Density of states near the Fermi level, degree of spin polarisation near the Fermi level and maximum atomic spin moment of crystals that contain oxygen

Listed below are 10 crystals that contain oxygen with their density of states near the Fermi level, degree of spin polarisation near the Fermi level and maximum atomic spin moment, all calculated with r2SCAN using the unnamed plane-wave code.

```
crystal           structure  DOS within 0.2 eV of the Fermi level (states/eV per atom)  degree of spin polarisation (%)  max. spin moment of an atom (μB)
Ba2SrRuO6               R-3                                                        0.5                              100                              1.22
PrO2               fluorite                                                        1.6                              100                              1.25
YVO3       cubic perovskite                                                        0.6                               96                              1.37
Ni3O                 P6_322                                                        0.9                               85                              0.96
CrAg2O2               P-3m1                                                        0.4                               85                              2.44
Ba2TaRuO6            P4/mmm                                                        0.2                               79                              0.65
NiAuO2                 R-3m                                                        0.5                               77                              1.15
SrCuO2                 Cmcm                                                        0.4                               69                              0.57
Ca2CuOsO6             Fm-3m                                                        0.4                               29                              0.96
Sr2MnO3                Immm                                                        0.1                                5                              3.17
```

Of all entries, Sr2MnO3 has the largest maximum atomic spin moment (3.17 μB) and SrCuO2 the smallest maximum atomic spin moment (0.57 μB). The table shows no clear relation between the maximum atomic spin moment and the degree of spin polarisation near the Fermi level.